**The band gap and effective electron mass of crystals that contain aluminium**

Here we compare 11 crystals that contain aluminium by their band gap and effective electron mass. The values are not measured but calculated, with vdW-DF in SIESTA. The calculations use structures that had previously been relaxed with PBEsol. Note the difference in kind: the mean atomic mass comes from the formula, not from the calculations.

| crystal | mean atomic mass (u) | band gap (eV) | electron mass (mₑ) |
|---|---|---|---|
| BaHfAl2O6 (R32) | 46.6 | 3.3 | 0.65 |
| AlGa2BN4 (Pm) | 29.2 | 3.2 | 0.32 |
| YAl2Ga5O12 (R3) | 34.2 | 3.2 | 0.31 |
| AlInO3 (R3c) | 38.0 | 2.6 | 0.30 |
| ScAl2Ga5O12 (R3) | 32.0 | 3.6 | 0.32 |
| Al2Ga5BiO12 (R3) | 40.2 | 2.2 | 0.47 |
| LaAl2Ga5O12 (R3) | 36.7 | 2.8 | 0.30 |
| BaZrAl2O6 (R32) | 37.9 | 3.1 | 1.61 |
| BaAl2SnO6 (R32) | 40.6 | 0.4 | 0.23 |
| BaTiAl2O6 (R32) | 33.5 | 1.6 | 1.09 |
| YScAlInN4 (Pm) | 41.5 | 1.1 | 0.37 |

Looking down the column for effective electron mass, we find the largest value for BaZrAl2O6 (1.61 mₑ) and the smallest for BaAl2SnO6 (0.23 mₑ). The effective electron mass and the band gap of these crystals do not appear to be related in any clear way. Along ScAl2Ga5O12 0.32 mₑ, YAl2Ga5O12 0.31 mₑ, LaAl2Ga5O12 0.30 mₑ, where one element moves down its group while the rest stay the same, the effective electron mass decreases step by step.